Using GPAW 26.7.0 with HSE06@PBE, we calculated the ionisation energy and electron affinity of 19 films with (100) faces that contain oxygen. Here are the numbers. We took structures that had already been relaxed with PBEsol.

```
crystal	crystal structure	film	ionisation energy (eV)	electron affinity (eV)
GeO2(100)	Pbcn	6.5 Å	9.775	6.19
Zn2GeSn2O8(100)	C2/m	5.2 Å	8.434	4.58
MgSiO3(100)	–	10 Å, Si at the surface	7.892	2.88
RbTlO(100)	P4/nmm	7.6 Å	4.138	2.79
Li3SbO4(100)	I4/mmm	10.4 Å	7.146	3.68
ZrO2(100)	P4_2/nmc	5.4 Å	5.881	1.45
MgTa2O6(100)	P4_2/mnm	4.7 Å	9.312	3.98
ZrSiO4(100)	I-4m2	5.6 Å	7.119	2.08
MgPbO2(100)	P4/nmm	4.0 Å	5.553	2.76
SiO2(100)	P2_1	13.1 Å	7.797	4.22
MgGeO3(100)	Pnma	5.1 Å	7.549	3.71
HfSnO4(100)	Cmmm	6.8 Å	8.950	5.52
CdSO4(100)	Pmn2_1	13.0 Å	9.016	4.12
CaLi2GeO4(100)	I-42m	5.1 Å	8.266	3.09
K2HgO2(100)	I4/mmm	3.9 Å	4.060	0.82
CsRbO2(100)	Imm2	4.2 Å	3.231	0.81
Sr4Sb2O(100)	I4/mmm	9.9 Å	3.144	2.25
Nb2O5(100)	C2/m	12.9 Å	7.005	3.63
GaPO4(100)	I-4	9.9 Å	9.872	4.73
```

Crystals with a larger electron affinity tend to have a higher ionisation energy as well, though not in every case. The trend does not hold for Zn2GeSn2O8(100) and MgTa2O6(100). The electron affinity is 4.58 eV for Zn2GeSn2O8(100) and 3.98 eV for MgTa2O6(100), while the ionisation energy is 8.434 eV for Zn2GeSn2O8(100), which is lower than the 9.312 eV of MgTa2O6(100).

The 4 crystals that contain germanium have a mean electron affinity of 4.39 eV, compared with 3.05 eV for the others. The electron affinity is largest for GeO2(100) (6.19 eV) and smallest for CsRbO2(100) (0.81 eV).